The table below holds the substitution energy and density of states near the Fermi level of 20 tantalum-doped crystals, obtained from PBE calculations performed in Quantum ESPRESSO 7.5.

| crystal | crystal structure | defect | substitution energy (eV) | DOS within 0.4 eV of the Fermi level (states/eV per atom) |
|---|---|---|---|---|
| Ir3WO8 | Immm | Ta-doped, cell of 24 atoms | -5.9 | 0.38 |
| Ba2FeMoO6 | Fm-3m | Ta-doped, cell of 40 atoms | -3.0 | 0.19 |
| WN | WC type | Ta-doped, cell of 36 atoms | -2.2 | 0.52 |
| ZrWN2 | P-6m2 | Ta-doped, cell of 32 atoms | -2.0 | 0.40 |
| WMoN2 | P6_3/mmc | Ta-doped, cell of 32 atoms | -1.2 | 0.36 |
| Zr2BC | R-3m | Ta-doped, cell of 28 atoms | -0.2 | 0.37 |
| HfTiSi4 | P2/c | Ta-doped, cell of 24 atoms | 0.1 | 0.29 |
| Zr3VN4 | Pm-3m | Ta-doped, cell of 32 atoms | 0.1 | 0.34 |
| TiSi2 | Fddd | Ta-doped, cell of 36 atoms | 0.2 | 0.34 |
| Zr4MoC5 | R-3m | Ta-doped, cell of 30 atoms | 0.4 | 0.25 |
| ScN | rock salt | Ta-doped, cell of 32 atoms | 0.5 | 0.11 |
| TiAl4Cu | P4/nmm | Ta-doped, cell of 24 atoms | 0.5 | 0.65 |
| ZrHfTi2Si8 | Cm | Ta-doped, cell of 24 atoms | 0.9 | 0.32 |
| Hf2S | P6_3/mmc | Ta-doped, cell of 24 atoms | 1.0 | 0.49 |
| ScNi2 | cubic Laves | Ta-doped, cell of 24 atoms | 1.1 | 0.87 |
| ZrTi2N3 | P-3m1 | Ta-doped, cell of 24 atoms | 1.4 | 0.40 |
| TiN | rock salt | Ta-doped, cell of 32 atoms | 1.5 | 0.41 |
| ZrHfN2 | P4/mmm | Ta-doped, cell of 32 atoms | 1.7 | 0.31 |
| Zr2HfN3 | I4/mmm | Ta-doped, cell of 30 atoms | 1.7 | 0.33 |
| ScAg | CsCl type | Ta-doped, cell of 32 atoms | 2.3 | 1.05 |

Knowing the substitution energy of a crystal in this table says little about its density of states near the Fermi level. The highest substitution energy belongs to Ta-doped ScAg (2.3 eV), the lowest to Ta-doped Ir3WO8 (-5.9 eV).

Defect energies are referenced to the pure elements as reservoirs for exchanged atoms, and all defects are neutral.